Listed below are the formation energy, bulk modulus and band gap of 18 crystals of space group P31m. None of the values is taken from experiment: each was calculated with PBEsol, with the unnamed plane-wave code used for the runs. A calculation with PBEsol usually yields a band gap smaller than the measured one.

```
crystal	formation energy (eV/atom)	bulk modulus (GPa)	band gap (eV)
B6PN5	-0.868	319.37	3.40
Al6PN5	-1.208	171.31	3.14
Al5InP6	-0.513	83.39	1.75
Sc6AsN5	-1.626	117.58	1.74
ZrTi2Zn3N6	-0.947	196.92	1.38
Ga6PN5	-0.453	161.07	1.30
Mg2Zn3CdO6	-1.785	127.60	1.20
AlGa2Ag3S6	-0.527	83.63	0.95
GaB5P6	-0.331	149.96	0.84
Zn6Te3Se2S	-0.515	57.25	0.40
Li2Al3AgTe6	-0.463	43.50	0.36
Al6Sb3As2P	-0.247	62.44	0.30
In6PN5	0.022	118.75	0.00
Al2Ga3InSb6	-0.098	50.07	0.00
AlGa3In2Sb6	-0.084	48.15	0.00
Hg6Te3SeS2	-0.137	46.94	0.00
In6SbAs2P3	-0.153	57.47	0.00
In6Sb2AsP3	-0.115	54.30	0.00
```

The formation energy and the band gap are seen to move in opposite directions in most cases, so that crystals with a higher formation energy tend to show a smaller band gap. The trend does not hold for B6PN5 and Mg2Zn3CdO6: although B6PN5 has the higher formation energy of the two (-0.868 eV/atom against -1.785 eV/atom), its band gap of 3.40 eV is larger than the 1.20 eV of Mg2Zn3CdO6. A further exception is given by Ga6PN5 and Zn6Te3Se2S: Ga6PN5 has the higher formation energy (-0.453 eV/atom against -0.515 eV/atom), yet its band gap of 1.30 eV is larger than the 0.40 eV found for Zn6Te3Se2S. The table may be divided into the 6 crystals that contain nitrogen and the others. The mean band gap is 1.83 eV in the first group and 0.48 eV in the second.